### Crystals of space group R3m that contain selenium: elastic constant C11, elastic constant C33 and elastic constant C44

For 15 crystals of space group R3m that contain selenium, I calculated the elastic constant C11, elastic constant C33 and elastic constant C44 with PET-OMAD-S in UPET. The results are in the table below.

| crystal | C11 (GPa) | C33 (GPa) | C44 (GPa) |
|---|---|---|---|
| Ge5Te4Se | 49.68 | 24.1 | 15.12 |
| MgSnTeSe | 79.07 | 66.1 | 30.72 |
| Hg5Te3Se2 | 64.23 | 71.5 | 10.26 |
| Cd8Te3Se4S | 69.78 | 73.0 | 11.54 |
| ZnHg7Te5Se3 | 65.95 | 73.1 | 11.20 |
| AgSbSeS | 107.46 | 77.7 | 23.79 |
| Mg2SeS | 73.50 | 80.4 | 12.46 |
| Mg3Cd2Se2S3 | 75.56 | 81.5 | 12.90 |
| Zn2Cd2Te3Se | 73.39 | 81.7 | 15.08 |
| Hg2SeS | 77.60 | 85.4 | 11.72 |
| Mg5SeS4 | 80.82 | 85.6 | 13.59 |
| Zn2Cd2TeSe3 | 81.09 | 91.5 | 16.36 |
| Zn5Te2Se3 | 94.66 | 100.8 | 20.89 |
| MgCdSeS | 119.16 | 118.3 | 36.61 |
| Zn4CdSeS4 | 105.54 | 135.1 | 24.45 |

The elastic constant C33 and the elastic constant C11 tend to rise together: crystals with a higher elastic constant C33 mostly show a higher elastic constant C11. This does not hold for Zn2Cd2Te3Se and MgSnTeSe. The elastic constant C33 of Zn2Cd2Te3Se is higher, at 81.7 GPa against 66.1 GPa, but its elastic constant C11 is lower, at 73.39 GPa against 79.07 GPa. The highest elastic constant C33 belongs to Zn4CdSeS4 (135.1 GPa), and the lowest elastic constant C33 to Ge5Te4Se (24.1 GPa). Averaged over the 6 crystals that contain cadmium, the elastic constant C33 is 96.8 GPa. For the remaining crystals it is 73.9 GPa. Whether each of these crystals can be made is not something these calculations reveal, and a number of them exist only on paper.